Table of maximum atomic spin moments for crystals of four elements

Here we collect the maximum atomic spin moments of 7 crystals of four elements. The values come from calculations with PW91, run in GPAW. Before these calculations, the structures were relaxed with a different method, PBE. The mean atomic mass is set by the formula of each crystal. The calculations do not affect it.

```
crystal	mean atomic mass (u)	max. spin moment of an atom (μB)
NiAuPdPt (Cm)	139	0.78
Ta2NbCo8Mo (P3m1)	85	0.94
AlInFe2Cu2 (P-6m2)	63	2.33
Li2TaOsO6 (R3)	48	1.70
La2AlFeO6 (R-3)	46	3.94
Li2NbOsO6 (R3)	39	1.42
Na2MgMn3O8 (R-3m)	26	2.79
```

The mean atomic mass tends to fall as the maximum atomic spin moment rises. When the maximum atomic spin moment is larger, the mean atomic mass is mostly lower. An exception is AlInFe2Cu2. Its maximum atomic spin moment of 2.33 μB is larger than the 1.42 μB of Li2NbOsO6. Its mean atomic mass of 63 u is higher than the 39 u of Li2NbOsO6.

In this table, the maximum atomic spin moment of La2AlFeO6 is the largest, at 3.94 μB. That of NiAuPdPt is the smallest, at 0.78 μB. A mean maximum atomic spin moment of 2.46 μB holds for the 4 crystals that contain oxygen. The other crystals have a mean maximum atomic spin moment of 1.35 μB.